**Calculated minimum direct gap and effective hole mass for crystals that contain strontium**

Using GPAW with SCAN, we obtained the minimum direct gap and effective hole mass of 6 crystals that contain strontium, listed in the table below. Structures used here come from earlier relaxations with PBE. The mean atomic mass is not a result of the calculations. It follows directly from the formula.

\begin{tabular}{lrrrr}
\hline
crystal & structure & minimum direct gap (eV) & hole mass (mₑ) & mean atomic mass (u) \\
\hline
Sr2ZrTiO6 & Fm-3m & 2.890 & 1.266 & 41.03 \\
SrZrTiPbO6 & Pmm2 & 3.249 & 0.581 & 52.99 \\
SrMg2P2 & P-3m1 & 2.678 & 0.382 & 39.64 \\
SrMg2As2 & P-3m1 & 2.087 & 0.296 & 57.21 \\
SrMg2Sb2 & P-3m1 & 1.962 & 0.251 & 75.95 \\
SrMg2Bi2 & P-3m1 & 0.669 & 0.112 & 110.84 \\
\hline
\end{tabular}

Crystals with a larger minimum direct gap mostly have a larger effective hole mass as well. SrZrTiPbO6 and Sr2ZrTiO6 go against this tendency. SrZrTiPbO6 has the larger minimum direct gap (3.249 eV against 2.890 eV), yet its effective hole mass, 0.581 mₑ, is smaller than that of Sr2ZrTiO6, 1.266 mₑ.

The series SrMg2P2 0.382 mₑ, SrMg2As2 0.296 mₑ, SrMg2Sb2 0.251 mₑ, SrMg2Bi2 0.112 mₑ replaces one element by the next heavier one in its group. The effective hole mass drops each time. At the top of the effective hole mass range stands Sr2ZrTiO6 with 1.266 mₑ. At the bottom stands SrMg2Bi2 with 0.112 mₑ.